The table below lists the maximum shift of a host atom and outward shift of the neighbours of 10 point defects in crystals that contain germanium, as calculated with PBE in VASP 6.6.1.

<table>
<tr><th>crystal</th><th>crystal structure</th><th>defect</th><th>max. shift of a host atom (Å)</th><th>mean outward shift of neighbours (Å)</th></tr>
<tr><td>SiGeSn2</td><td>R3m</td><td>Sn-on-Si antisite, cell of 28 atoms</td><td>0.173</td><td>0.168</td></tr>
<tr><td>Si4Ge7Sn3</td><td>I-4m2</td><td>Ge-on-Si antisite (site 2 of 2), cell of 28 atoms</td><td>0.052</td><td>0.048</td></tr>
<tr><td>Ge3N4</td><td>I-43d</td><td>Ge vacancy, cell of 27 atoms</td><td>0.101</td><td>0.028</td></tr>
<tr><td>WSiGe</td><td>Pm</td><td>Si vacancy (next to 4 Ge, 1 Si and 5 W), cell of 23 atoms</td><td>0.200</td><td>−0.026</td></tr>
<tr><td>Si2Ge</td><td>P3m1</td><td>Si-on-Ge antisite (site 2 of 4), cell of 48 atoms</td><td>0.048</td><td>−0.041</td></tr>
<tr><td>Si2GeN4</td><td>P2_1/m</td><td>Si-on-Ge antisite, cell of 28 atoms</td><td>0.090</td><td>−0.081</td></tr>
<tr><td>Si3Ge3N8</td><td>C2</td><td>N vacancy (site 1 of 4), cell of 27 atoms</td><td>0.228</td><td>−0.090</td></tr>
<tr><td>Si2GeC</td><td>P3m1</td><td>C vacancy (site 1 of 2), cell of 31 atoms</td><td>1.438</td><td>−0.281</td></tr>
<tr><td>SiGeO4</td><td>C222_1</td><td>O vacancy (site 1 of 2), cell of 23 atoms</td><td>0.654</td><td>−0.288</td></tr>
<tr><td>GeSn</td><td>P3m1</td><td>Sn vacancy (site 2 of 4), cell of 31 atoms</td><td>0.458</td><td>−0.448</td></tr>
</table>

A larger outward shift of the neighbours is, for the most part, accompanied by a smaller maximum shift of a host atom. The Sn-on-Si antisite in SiGeSn2 departs from this tendency. Its outward shift of the neighbours is larger than that of the Si-on-Ge antisite in Si2Ge (0.168 Å against −0.041 Å), yet its maximum shift of a host atom is larger (0.173 Å against 0.048 Å).